The following table gathers calculated minimum direct gaps for 10 crystals of three elements. The calculations were performed in Quantum ESPRESSO 7.5 at the vdW-DF-cx level. Before these calculations, the structures were relaxed using PBE+D3(BJ). The mean atomic mass depends only on the formula and is therefore not a calculated quantity.

```
crystal,mean atomic mass (u),minimum direct gap (eV)
WMoTe4 (P-6m2),132,0.987
WTeS (R3m),114,1.655
Hf3Se2S4 (P3m1),91,1.339
MoTeS (R3m),85,1.522
MoSeS (P-3m1),69,1.590
MoSeS (R3m),69,1.672
Mo4SeS7 (Cm),57,1.386
ZrNCl (R-3m),47,2.103
ZrMo2O8 (P-3m1),37,3.207
AlB7N8 (Imm2),13,2.624
```

- The minimum direct gap ranges from 0.987 eV for WMoTe4 to 3.207 eV for ZrMo2O8.
- There is a general tendency for the minimum direct gap to be smaller in those crystals whose mean atomic mass is higher.
- Compare WTeS with Mo4SeS7. With 114 u against 57 u, WTeS has a higher mean atomic mass, yet its minimum direct gap of 1.655 eV is larger than the 1.386 eV of Mo4SeS7.
- Those crystals that contain sulfur, 6 in number, average 1.527 eV in minimum direct gap, whereas the rest average 2.230 eV.